Worked example: the outward shift of the neighbours and maximum gap near the Fermi level of point defects in crystals that contain antimony

The following table gives calculated values for the outward shift of the neighbours and maximum gap near the Fermi level of 6 point defects in crystals that contain antimony. The calculations were carried out in GPAW with LDA.

| crystal | crystal structure | defect | mean outward shift of neighbours (Å) | max. gap near the Fermi level (eV) |
|---|---|---|---|---|
| Bi3SbSe6 | – | Bi-on-Se antisite (site 6 of 6), sheet, cell of 20 atoms | 0.0 | 0.39 |
| Al2BiSb | P-4m2 | Al-on-Bi antisite, cell of 32 atoms | -0.2 | 0.49 |
| GaBSbAs | R3m | As vacancy, cell of 27 atoms | 0.2 | 0.49 |
| ScSnSbTe4 | – | Sn-on-Sb antisite, sheet, cell of 28 atoms | 0.0 | 0.53 |
| BiSb3Te6 | – | Sb-on-Te antisite (site 5 of 6), sheet, cell of 20 atoms | -0.1 | 0.63 |
| KMgSb | P4/nmm | Mg vacancy, cell of 23 atoms | 0.0 | 1.27 |

The outward shift of the neighbours ranges from -0.2 Å for the Al-on-Bi antisite in Al2BiSb to 0.2 Å for the As vacancy in GaBSbAs. We find no clear connection between outward shift of the neighbours and maximum gap near the Fermi level among these crystals.